For 8 films that contain lithium, the ionisation energy, electron affinity and band gap were calculated with PBE0@PBE, using GPAW. The results are given in the following table. The atomic positions and cell shapes were taken from an earlier relaxation with r2SCAN.

| crystal | crystal structure | film | ionisation energy (eV) | electron affinity (eV) | band gap (eV) |
|---|---|---|---|---|---|
| Ba2Li2CS(11-20) | P-6m2 | 8.3 Å | 2.9 | 1.93 | 1.005 |
| Li4HN(001) | I4_1/a | 7.4 Å | 3.6 | 1.03 | 2.543 |
| LiH(001) | rock salt | 10.1 Å | 5.1 | 1.18 | 3.895 |
| Li2CN2(100) | I4/mmm | 5.5 Å | 6.0 | 0.97 | 5.047 |
| LiSi2N3(110) | Cmc2_1 | 4.6 Å | 6.5 | 1.19 | 5.258 |
| Li5AlO4(010) | Pmmn | 6.4 Å | 6.5 | 1.19 | 5.263 |
| Li3ICl2(110) | I4/mmm | 13.7 Å | 7.3 | 0.94 | 6.360 |
| Li2SiO3(110) | Cmc2_1 | 9.3 Å | 7.4 | 0.86 | 6.531 |

The band gap ranged from 1.005 eV for Ba2Li2CS(11-20) to 6.531 eV for Li2SiO3(110). In most cases, a higher ionisation energy was accompanied by a larger band gap.